Below are the substitution energy and distance to the site's neighbours of 7 point defects in crystals that contain mercury. These were computed, not measured. We used PET-OMAD-S as run in UPET 0.3.1.

```
crystal     crystal structure                      defect  substitution energy (eV)  mean distance to neighbours (Å)
HgZnTe2                 I-42d  Sb-doped, cell of 32 atoms                     0.921                            2.635
LiMgHgPd                F-43m  Zn-doped, cell of 32 atoms                     0.071                            2.672
HgCdTe2                 P-4m2  Se-doped, cell of 32 atoms                    -0.190                            2.673
CdHg4Te5                  R3m  Sb-doped, cell of 30 atoms                     0.783                            2.714
ZnCdHg2Te4                I-4  In-doped, cell of 32 atoms                     0.192                            2.823
Hg2TeS                    R3m  Bi-doped, cell of 28 atoms                     1.009                            2.857
SrHg                CsCl type  Ag-doped, cell of 32 atoms                     0.757                            3.376
```

The distance to the site's neighbours was largest for Ag-doped SrHg (3.376 Å) and smallest for Sb-doped HgZnTe2 (2.635 Å). No clear pattern connected distance to the site's neighbours with substitution energy among these crystals. The defects were neutral. Their energies were taken for atoms exchanged with the pure elements.